Crystals that contain antimony, calculated mean nearest-neighbour distance, minimum direct gap and bulk modulus

Table lists 7 crystals that contain antimony with mean nearest-neighbour distance, minimum direct gap and bulk modulus, calculated with PBE+D3(BJ) in the unnamed code.

| crystal | mean nearest-neighbour distance (Å) | minimum direct gap (eV) | bulk modulus (GPa) |
|---|---|---|---|
| Sb2O3 (Fdd2) | 1.9830 | 2.88 | 10.09 |
| Sb4S3O3 (C2) | 2.1769 | 1.84 | 17.48 |
| BiSbS2I2 (Pmn2_1) | 2.7729 | 1.66 | 22.15 |
| BiSbS3 (P2_1/m) | 2.6659 | 0.49 | 32.82 |
| Sc2Sb2Te3S3 (C2/m) | 2.6853 | 0.23 | 34.29 |
| AlSbTeSe2 (R3m) | 2.7321 | 0.47 | 37.71 |
| BiSbN2F2 (C2/c) | 2.1023 | 2.03 | 66.58 |

- Of all entries, BiSbS2I2 has the largest mean nearest-neighbour distance and Sb2O3 the smallest (2.7729 Å and 1.9830 Å).
- In most rows a larger minimum direct gap goes with a smaller mean nearest-neighbour distance.
- Exception: BiSbS2I2 has the larger minimum direct gap (1.66 eV vs 0.23 eV for Sc2Sb2Te3S3), but its mean nearest-neighbour distance is larger (2.7729 Å vs 2.6853 Å).

Caveat: some of these crystals exist only on paper, and calculations of this kind do not show which of them can be made.